## Calculated maximum zone-centre phonon frequency without LO shift and lattice parameter a of crystals of space group F-43m that contain hydrogen

This exercise uses 6 crystals of space group F-43m that contain hydrogen. Their maximum zone-centre phonon frequency without LO shift and lattice parameter a come from calculations with SevenNet-0 in SevenNet.

| crystal | max. phonon at Γ, no LO shift (cm⁻¹) | a (Å) |
|---|---|---|
| BaCaFeH6 | 1627 | 7.5436 |
| BaCdFeH6 | 1606 | 7.3509 |
| BaMgFeH6 | 1719 | 7.2962 |
| SrMgFeH6 | 1930 | 7.0052 |
| MgFePbH6 | 1902 | 6.8471 |
| CaMgFeH6 | 2029 | 6.7538 |

CaMgFeH6 has the highest maximum zone-centre phonon frequency without LO shift in the table, 2029 cm⁻¹. The lowest maximum zone-centre phonon frequency without LO shift belongs to BaCdFeH6, with 1606 cm⁻¹. There is a trend. A larger lattice parameter a tends to go with a lower maximum zone-centre phonon frequency without LO shift. Not every pair follows the trend. Take BaCaFeH6 and BaCdFeH6, with a lattice parameter a of 7.5436 Å and 7.3509 Å. The maximum zone-centre phonon frequency without LO shift values are 1627 cm⁻¹ and 1606 cm⁻¹. So the maximum zone-centre phonon frequency without LO shift of BaCaFeH6 is higher, against the trend. Now group the crystals. Those that contain barium number 3. Their maximum zone-centre phonon frequency without LO shift averages 1651 cm⁻¹, against 1954 cm⁻¹ for the others. The series CaMgFeH6 2029 cm⁻¹, SrMgFeH6 1930 cm⁻¹, BaMgFeH6 1719 cm⁻¹ changes one element down a group. The maximum zone-centre phonon frequency without LO shift decreases at each step.